# Results for crystals that contain caesium: mean nearest-neighbour distance and density

The table below lists the mean nearest-neighbour distance and density of 11 crystals that contain caesium, as calculated with SevenNet-l3i5+D3(BJ) in SevenNet. The mean atomic mass is not a calculated result. It follows directly from the chemical formula.

```
crystal,structure,mean nearest-neighbour distance (Å),density (g/cm³),mean atomic mass (u)
Cs2ZnCdO3,Pc,2.29,6.1,70.2
Cs3CeF6,Fm-3m,2.60,4.1,65.3
Cs3ZnCl5,I4/mcm,2.82,3.5,71.3
CsCdCl3,cubic perovskite,2.85,4.0,70.3
Cs3CdCl5,I4/mcm,2.93,3.6,76.5
CsRbF2,P4/mmm,3.07,4.8,64.1
Cs2TlBiBr6,Fm-3m,3.15,4.6,115.9
Cs2Sn2I3Br3,Cmmm,3.16,4.4,112.4
CsCl,rock salt,3.49,3.3,84.2
Cs3I2Br,C2/m,3.81,4.5,122.1
CsI,CsCl type,3.95,4.5,129.9
```

Among all entries, Cs2ZnCdO3 shows the highest density and CsCl the lowest density, with values of 6.1 g/cm³ and 3.3 g/cm³ respectively. The values for mean atomic mass and density appear unrelated in this table. Although the mean atomic mass of Cs2ZnCdO3 (70.2 u) is close to that of CsCdCl3 (70.3 u), their density differs clearly, at 6.1 g/cm³ against 4.0 g/cm³.